For 18 point defects in crystals that contain tin, the distance to the site's neighbours and substitution energy given below were calculated with PBEsol, using VASP 6.6.1.

| crystal | crystal structure | defect | mean distance to neighbours (Å) | substitution energy (eV) |
|---|---|---|---|---|
| Si3SnC4 | P-43m | P-doped, cell of 32 atoms | 1.824 | −1.40 |
| SiSnC | P3m1 | Al-doped, cell of 24 atoms | 2.076 | −1.30 |
| Sn3Se2S4 | – | P-doped, sheet, cell of 27 atoms | 2.610 | 2.08 |
| Sr2ZrSnO6 | I4/m | Ba-doped, cell of 30 atoms | 2.799 | 0.21 |
| SnS2 | I4_1/amd | Be-doped, cell of 24 atoms | 2.412 | 1.40 |
| CdSnO3 | R32 | Ga-doped, cell of 30 atoms | 2.095 | −0.90 |
| Zr6AlSn | Pm-3 | Ge-doped, cell of 32 atoms | 3.051 | −0.59 |
| Hf2Sn2TeS7 | Cm | Sb-doped, cell of 24 atoms | 2.610 | 3.79 |
| Nb4Co4Sn3Pb | P-43m | Al-doped, cell of 24 atoms | 2.496 | 0.68 |
| Si5GeSn2 | R3m | Bi-doped, cell of 32 atoms | 2.711 | 0.95 |
| Sn4Se3S5 | R3m | Al-doped, cell of 24 atoms | 2.519 | −0.58 |
| SnSb | rock salt | In-doped, cell of 32 atoms | 3.062 | 0.20 |
| ZnSnSb2 | I-42d | In-doped, cell of 32 atoms | 2.805 | −0.01 |
| CaCu2SnSe4 | I-4 | Ni-doped, cell of 32 atoms | 2.342 | 0.51 |
| CdSnP2 | R3m | Sb-doped, cell of 28 atoms | 2.645 | 1.07 |
| Cu2HgSnS4 | I-42m | Pb-doped, cell of 32 atoms | 2.582 | 0.86 |
| Si3Sn | R3m | Sb-doped, cell of 28 atoms | 2.713 | 0.45 |
| Sn2TeS3 | R-3m | Bi-doped, cell of 24 atoms | 3.091 | 0.94 |

The substitution energy ranges from −1.40 eV for P-doped Si3SnC4 to 3.79 eV for Sb-doped Hf2Sn2TeS7. In this table the distance to the site's neighbours and the substitution energy show no clear relation. Sb-doped Hf2Sn2TeS7 and Sb-doped CdSnP2 have nearly the same distance to the site's neighbours (2.610 Å and 2.645 Å) but clearly different values of substitution energy (3.79 eV and 1.07 eV).